**Table of surface energy, electron affinity and ionisation energy for films with (110) faces**

The surface energy, electron affinity and ionisation energy shown here for 15 films with (110) faces come from r2SCAN+rVV10 calculations run in the unnamed code.

```
crystal        crystal structure    film  surface energy (J/m²)  electron affinity (eV)  ionisation energy (eV)
YPtSb(110)          half-Heusler   4.6 Å                  1.366                    3.32                    3.50
Pb7SeS6(110)                C2/m   8.3 Å                  0.519                    3.51                    4.87
PbTe(110)              rock salt   4.5 Å                  0.334                    3.51                    4.88
Cu4SeO(110)                P-43m   9.9 Å                  0.445                    5.09                    5.15
HgZnTe2(110)               I-42d   8.9 Å                  0.337                    3.80                    5.28
AlN(110)             zinc blende   4.6 Å                  2.791                    3.29                    5.33
Mn2As2O7(110)               C2/m  15.7 Å                  0.656                    4.19                    5.48
Ti3Pb2O8(110)               C2/m  10.6 Å                  0.760                    3.00                    5.70
MgZnTe2(110)               I-42d   6.7 Å                  0.463                    3.43                    5.71
Y2Si2O7(110)                C2/m   5.4 Å                  1.379                    2.07                    6.34
YTaO4(110)                  C2/c   4.7 Å                  1.399                    1.54                    6.50
CaF2(110)               fluorite   9.4 Å                  0.858                    0.61                    7.03
HfO2(110)               P4_2/mnm  10.4 Å                  1.575                    3.97                    7.21
TiO2(110)                 rutile  16.2 Å                  1.014                    5.60                    7.62
Cs2SiF6(110)               Fm-3m  12.5 Å                  0.259                    0.77                    8.23
```

In this table, the ionisation energy and the surface energy don't seem to be related in any clear way. With an ionisation energy of 5.28 eV for HgZnTe2(110) and 5.33 eV for AlN(110), the two are almost level, yet their values of surface energy differ clearly, at 0.337 J/m² and 2.791 J/m². AlN(110) comes out on top for surface energy with 2.791 J/m², while Cs2SiF6(110) sits at the bottom with 0.259 J/m². The 3 crystals that contain tellurium have a mean surface energy of 0.378 J/m², the others one of 1.085 J/m².